### Reading a table of crystals with the fluorite structure: band gaps

The band gaps of 6 crystals with the fluorite structure appear in the table that follows. They come from calculations with LDA (VWN), carried out in FLEUR. The crystal structures had been relaxed beforehand with LDA. The mean atomic mass is not a result of the calculations. It follows directly from the chemical formula. Band gaps calculated with LDA (VWN) are usually smaller than measured ones.

```
crystal  band gap (eV)  mean atomic mass (u)
CoMo2            0.000                 83.61
HfO2             3.678                 70.16
SnO2             0.285                 50.24
ZrO2             3.334                 41.07
NiSi2            0.000                 38.29
TiO2             1.044                 26.62
```

Where only one element changes, moving down its group, the band gap increases each time: TiO2 1.044 eV, ZrO2 3.334 eV, HfO2 3.678 eV. No clear tendency links the mean atomic masses to the band gaps of these crystals.